**Crystals that contain gallium and their calculated Young's modulus, mean nearest-neighbour distance and longitudinal speed of sound**

Calculated values of the Young's modulus, mean nearest-neighbour distance and longitudinal speed of sound are reported for 11 crystals that contain gallium. MACE was used throughout, with MACE-MPA-0 as the method.

| crystal | Young's modulus (GPa) | mean nearest-neighbour distance (Å) | longitudinal speed of sound (km/s) |
|---|---|---|---|
| Sc7Ga5Ge6O30 (P1) | 150.79 | 1.866 | 6.965 |
| GaIn2Bi2P (I-4m2) | 39.81 | 2.699 | 3.171 |
| ScGa5N6 (R3) | 212.75 | 1.967 | 6.897 |
| Ga3CuAs2Se2 (P-4m2) | 73.93 | 2.456 | 4.349 |
| GaFeBi2O6 (R3) | 114.17 | 2.045 | 4.343 |
| TiGaFeCo (F-43m) | 246.87 | 2.519 | 6.313 |
| GaRu3Ge2 (P6/mmm) | 132.35 | 2.554 | 5.058 |
| Al3Ga4InO12 (P-3m1) | 199.20 | 1.965 | 7.378 |
| AlGa2InS6 (Cm) | 70.37 | 2.376 | 5.024 |
| AlGa2In3Sb6 (Cm) | 54.79 | 2.743 | 3.743 |
| AlGa (Aem2) | 43.52 | 2.521 | 4.399 |

Of all entries, AlGa2In3Sb6 shows the largest mean nearest-neighbour distance (2.743 Å) and Sc7Ga5Ge6O30 the smallest (1.866 Å). Crystals with a higher longitudinal speed of sound tend to have a smaller mean nearest-neighbour distance. A deviation is observed for GaRu3Ge2 compared with GaFeBi2O6. Its longitudinal speed of sound is higher (5.058 km/s against 4.343 km/s), but its mean nearest-neighbour distance (2.554 Å) is larger than that of GaFeBi2O6 (2.045 Å). Another deviation is observed for TiGaFeCo, whose longitudinal speed of sound is higher than that of AlGa2InS6 (6.313 km/s versus 5.024 km/s). Nevertheless, the mean nearest-neighbour distance obtained for TiGaFeCo, 2.519 Å, is larger than the 2.376 Å found for AlGa2InS6.